**Crystals of space group R3: lattice parameters a**

This table gives calculated values of the lattice parameters a for 9 crystals of space group R3, obtained with rigid-ion Morse in LAMMPS 22 Jul 2025. Unlike the calculated properties, the mean atomic mass requires nothing beyond the formula.

| crystal | a (Å) | mean atomic mass (u) |
|---|---|---|
| TiZn2SnO6 | 5.16 | 39 |
| TiMn2SnO6 | 5.31 | 37 |
| Mg2Zn2Ge3SnO12 | 5.03 | 35 |
| Zn4Si2GeSnO12 | 4.97 | 35 |
| MgZn2O3 | 5.66 | 34 |
| SrCaTi2O6 | 5.32 | 32 |
| Ti2MnCoO6 | 5.18 | 31 |
| MgTi2ZnO6 | 5.08 | 28 |
| CrAl3O6 | 4.79 | 23 |

Sorted by lattice parameter a, the crystals show no systematic order in mean atomic mass. The lattice parameter a is largest for MgZn2O3 (5.66 Å) and smallest for CrAl3O6 (4.79 Å).